**Calculated change in volume per atom and distance to the site's neighbours, point defects in crystals that contain copper**

The following table holds change in volume per atom and distance to the site's neighbours of 9 point defects in crystals that contain copper, as computed with PBE in the unnamed code.

```
crystal	crystal structure	defect	change in volume (%)	mean distance to neighbours (Å)
Al4CuIr	R-3m	Fe-doped, cell of 24 atoms	-1.29	2.4490
Zn2NiCu	Pmmm	12.5% Co, −2.4% biaxial strain in the (010) plane	-0.50	2.5897
CuAu4	R-3m	Ag-doped, cell of 35 atoms	-0.07	2.9380
LuCu5	F-43m	Fe-doped, cell of 24 atoms	0.21	2.9254
Ca3ZnCu2O6	P2/m	4.17% N	0.21	1.9033
Ba2YCu3O8	P4/mmm	Cs-doped, cell of 28 atoms	1.11	2.8587
SrCu4As2	R-3m	25% S	1.42	2.5404
GaCuSeS	Cc	12.5% Cd, +0.75% biaxial strain in the (001) plane	2.74	2.5962
Sr2Cu6P5	I4/mmm	Cl-doped, cell of 26 atoms	6.51	2.8417
```

Comparing the distance to the site's neighbours with the change in volume per atom across the table reveals no clear pattern. For the distance to the site's neighbours, Ag-doped CuAu4 leads the table with 2.9380 Å, and Ca3ZnCu2O6 with 4.17% N comes last with 1.9033 Å. Zn2NiCu with 12.5% Co matches GaCuSeS with 12.5% Cd closely in distance to the site's neighbours (2.5897 Å against 2.5962 Å) but not in change in volume per atom, where it has −0.50 % against 2.74 %.